# Results for crystals of space group I4/mmm that contain nitrogen: density of states near the Fermi level, density, volume per atom and lattice parameter c

Values of density of states near the Fermi level, density, volume per atom and lattice parameter c for 7 crystals of space group I4/mmm that contain nitrogen are given below. They were calculated with the unnamed code at the HISS level.

| crystal | DOS within 0.2 eV of the Fermi level (states/eV per atom) | density (g/cm³) | volume per atom (Å³) | c (Å) |
|---|---|---|---|---|
| Ti3C2N | 0.2 | 5.2 | 9.6 | 12.76 |
| TiNb2CN2 | 0.3 | 7.3 | 10.4 | 13.26 |
| Nb2MoCN2 | 0.3 | 8.5 | 10.5 | 13.30 |
| ZrNb2CN2 | 0.3 | 7.9 | 11.1 | 13.31 |
| Nb2VCN2 | 0.3 | 7.5 | 10.2 | 13.38 |
| Hf3C2N | 0.1 | 13.1 | 12.1 | 13.79 |
| Zr3C2N | 0.2 | 6.9 | 12.5 | 13.93 |

The lattice parameter c and the volume per atom tend to increase together in this table. An exception: Nb2VCN2 has a larger lattice parameter c than Nb2MoCN2 (13.38 Å against 13.30 Å), yet its volume per atom of 10.2 Å³ is smaller than the 10.5 Å³ of Nb2MoCN2. Consider Ti3C2N 9.6 Å³, Zr3C2N 12.5 Å³, Hf3C2N 12.1 Å³. Only one element differs, moving down a group, but the volume per atom goes up and down.

The calculations say nothing about whether each crystal can be made. Some of them exist only on paper.